Below, the table shows the band gap, lattice parameter c and minimum optical phonon frequency of 7 crystals of space group P3m1, as we calculate them with PW91 in VASP 6.6.1. We obtain the mean atomic mass from the formula, not from the calculations.

```
crystal   band gap (eV)  c (Å)  mean atomic mass (u)  min. optical phonon at Γ (cm⁻¹)
LiInTe2             0.0   7.48                 94.24                            28.74
MgCdTeS             0.6   7.13                 74.09                            40.74
Cd2AsCl             0.0   7.02                 83.80                            30.35
AlGaSbAs            0.0   6.97                 73.35                            49.15
Si2GeSn             0.0   6.82                 61.88                            57.24
Si3Ge               0.4   6.44                 39.22                            86.99
LaScO3              3.5   5.93                 46.37                           125.20
```

LaScO3 has the highest minimum optical phonon frequency in the table (125.20 cm⁻¹), and LiInTe2 has the lowest minimum optical phonon frequency (28.74 cm⁻¹). Crystals with a larger lattice parameter c tend to have a lower minimum optical phonon frequency. The trend breaks for MgCdTeS and Cd2AsCl. Although the lattice parameter c of MgCdTeS is larger (7.13 Å, compared with 7.02 Å for Cd2AsCl), the minimum optical phonon frequency of MgCdTeS is higher (40.74 cm⁻¹, compared with 30.35 cm⁻¹).

PW91 usually gives band gaps that are smaller than the measured values.